Table of density and volume per atom for crystals of space group R-3m

The density and volume per atom shown for these 14 crystals of space group R-3m come from MEAM calculations run in LAMMPS 22 Jul 2025. The mean atomic mass is derived from the formula alone.

| crystal | mean atomic mass (u) | density (g/cm³) | volume per atom (Å³) |
|---|---|---|---|
| Ni3Pt | 92.8 | 12.6 | 12.22 |
| Li | 6.9 | 0.5 | 21.25 |
| CoPt | 127.0 | 15.5 | 13.62 |
| CoNi3 | 58.8 | 8.9 | 10.96 |
| Rh | 102.9 | 12.4 | 13.73 |
| FeNi3 | 58.0 | 8.6 | 11.20 |
| CrNi3 | 57.0 | 8.5 | 11.20 |
| Fe3Ni | 56.6 | 8.1 | 11.63 |
| NiCu | 61.1 | 8.9 | 11.34 |
| CoNi | 58.8 | 8.9 | 11.00 |
| Co2Cu3 | 61.7 | 8.8 | 11.63 |
| Ni4Pd | 68.2 | 9.5 | 11.91 |
| CoPd | 82.7 | 10.4 | 13.16 |
| MgAl4 | 26.4 | 2.5 | 17.78 |

Of the crystals listed, CoPt has the highest density, at 15.5 g/cm³, and Li the lowest, at 0.5 g/cm³. As a rule, the mean atomic mass is higher where the density is higher, with some exceptions.

CoNi3 has a higher density than Co2Cu3 (8.9 g/cm³ against 8.8 g/cm³). Its mean atomic mass, at 58.8 u, is nevertheless lower than the 61.7 u of Co2Cu3. With one element replaced by the next in its group, the density grows each time: CoNi 8.9 g/cm³, CoPd 10.4 g/cm³, CoPt 15.5 g/cm³.